**Table of lattice parameter a and lattice parameter b for crystals of space group Ama2 that contain sulfur**

This table holds 6 crystals of space group Ama2 that contain sulfur. Its columns give the lattice parameter a and lattice parameter b. All values came from PBE calculations in VASP. These calculations did not show whether every crystal here can be made. Some exist only on paper.

| crystal | a (Å) | b (Å) |
|---|---|---|
| SrAlInS4 | 10.671 | 10.5714 |
| Li3PSeS3 | 8.024 | 8.0274 |
| Sr2SnS4 | 10.118 | 10.5272 |
| SnPb2S4 | 9.954 | 10.4587 |
| Zn4TeSe2S | 8.178 | 8.1761 |
| GaInAg2S4 | 8.116 | 8.2252 |

The lattice parameter b was largest for SrAlInS4 (10.5714 Å) and smallest for Li3PSeS3 (8.0274 Å). We saw a tendency in the table. Where the lattice parameter a was larger, the lattice parameter b was mostly larger too. An exception appeared with Zn4TeSe2S. Its lattice parameter a of 8.178 Å exceeded the 8.116 Å of GaInAg2S4. Its lattice parameter b of 8.1761 Å was nonetheless smaller than that of GaInAg2S4, which was 8.2252 Å.